This table gives the work function and surface energy of 17 films that contain gallium. The values come from PBEsol calculations run in SIESTA 5.4.2.

\begin{tabular}{lrrrr}
\hline
crystal & crystal structure & film & work function (eV) & surface energy (J/m²) \\
\hline
GaCu2Bi(11-20) & P-6m2 & 4.1 Å & 4.085 & 0.8 \\
GaFe3(110) & Fm-3m & 6.0 Å & 4.602 & 2.4 \\
GaAgO2(10-10) & R-3m & 3.5 Å & 5.838 & 1.8 \\
Lu2MgGa(110) & Heusler & 5.0 Å & 3.337 & 1.3 \\
Ga2Cu(110) & antifluorite & 4.1 Å & 4.374 & 1.1 \\
GaRu3(0001) & P6\_3/mmc & 8.6 Å & 4.695 & 2.0 \\
Ga4Ni3(001) & C2/m & 9.1 Å & 4.320 & 1.5 \\
GaIn4Te5(100) & C2/m & 12.4 Å & 4.201 & 0.4 \\
TiGaSb(100) & Fdd2 & 6.6 Å & 3.976 & 1.4 \\
TaGa3(100) & I4/mmm & 3.8 Å & 3.863 & 1.8 \\
GaNi2As(010) & Pmc2\_1 & 5.7 Å & 4.470 & 1.8 \\
Sc3GaIn2N6(010) & C2/m & 4.8 Å & 3.691 & 2.3 \\
SrZnGaPt(11-20) & R3m & 6.5 Å & 2.317 & 1.2 \\
VGaC2(11-20) & P3m1 & 8.4 Å & 3.980 & 1.6 \\
LaGaSb2(110) & C222\_1 & 4.3 Å & 4.412 & 0.9 \\
GaBi(110) & zinc blende & 6.7 Å & 4.160 & 0.4 \\
ScTaGa2As2(110) & F222 & 8.8 Å & 3.947 & 0.9 \\
\hline
\end{tabular}

GaAgO2(10-10) has the largest work function, with 5.838 eV. SrZnGaPt(11-20) has the smallest, with 2.317 eV. The work function varies without a clear pattern when the crystals are compared by surface energy.